This table holds calculated work function and surface energy for 10 films with (010) faces that contain tin. The method is PBEsol, and the program is VASP 6.6.1.

| crystal | crystal structure | film | work function (eV) | surface energy (J/m²) |
|---|---|---|---|---|
| InSn(010) | C2/m | 6.7 Å | 4.0 | 0.43 |
| AuPdSn8(010) | C222 | 17.4 Å | 4.1 | 0.47 |
| CuAuSn8(010) | C222 | 11.6 Å | 4.1 | 0.43 |
| SiGeSn2(010) | Fmm2 | 5.3 Å | 4.2 | 0.50 |
| InAgSn(010) | Amm2 | 8.7 Å | 4.2 | 0.62 |
| CuAuSn2(010) | Imm2 | 10.5 Å | 4.6 | 1.16 |
| PdSn(010) | Pnma | 3.9 Å | 4.6 | 1.10 |
| NiSn(010) | Pnma | 9.5 Å | 4.6 | 1.44 |
| Rh2Sn(010) | Pnma | 6.3 Å | 4.7 | 1.81 |
| CdCu2SnO4(010) | C2/m | 8.1 Å | 4.8 | 0.90 |

The surface energy is mostly higher where the work function is larger. CdCu2SnO4(010) and NiSn(010) break the pattern. The work function of CdCu2SnO4(010) is larger (4.8 eV against 4.6 eV), but its surface energy is lower (0.90 J/m² against 1.44 J/m²).